For 14 crystals of space group P4/mmm the mean nearest-neighbour distances were computed with PBEsol, using Quantum ESPRESSO, and the results are listed below. Unlike the other columns, the mean atomic mass does not depend on the calculations. It is given by the formula.

| crystal | mean atomic mass (u) | mean nearest-neighbour distance (Å) |
|---|---|---|
| TiTa2Ru3 | 118.83 | 2.678 |
| Li4PbSe2I2 | 71.86 | 2.659 |
| WMo5 | 110.60 | 2.711 |
| Ag2ClF | 67.55 | 2.504 |
| Li3Ag2 | 47.31 | 2.709 |
| RbCu4S3 | 54.48 | 2.429 |
| CsNaICl | 79.56 | 3.237 |
| Ca2TiNiO6 | 28.27 | 2.008 |
| InAg6Sn | 110.09 | 2.920 |
| Sc2V2NiCu | 52.34 | 2.647 |
| CaMgO2 | 24.10 | 2.271 |
| CdHgS2 | 94.28 | 2.717 |
| K2PdF4 | 37.23 | 2.192 |
| NiCu5 | 62.74 | 2.488 |

In most cases, a crystal whose mean nearest-neighbour distance is larger also has a mean atomic mass that is higher. Li3Ag2 and Ag2ClF are a case where the trend breaks. Although Li3Ag2 has the larger mean nearest-neighbour distance, at 2.709 Å versus 2.504 Å, its mean atomic mass is lower, at 47.31 u versus 67.55 u. A similar case is CsNaICl against TiTa2Ru3. The mean nearest-neighbour distance of CsNaICl is larger (3.237 Å versus 2.678 Å), but its mean atomic mass of 79.56 u is lower than the 118.83 u of TiTa2Ru3. Compare TiTa2Ru3 with Li4PbSe2I2: the mean nearest-neighbour distance is 2.678 Å versus 2.659 Å, nearly equal, but the mean atomic mass is 118.83 u versus 71.86 u.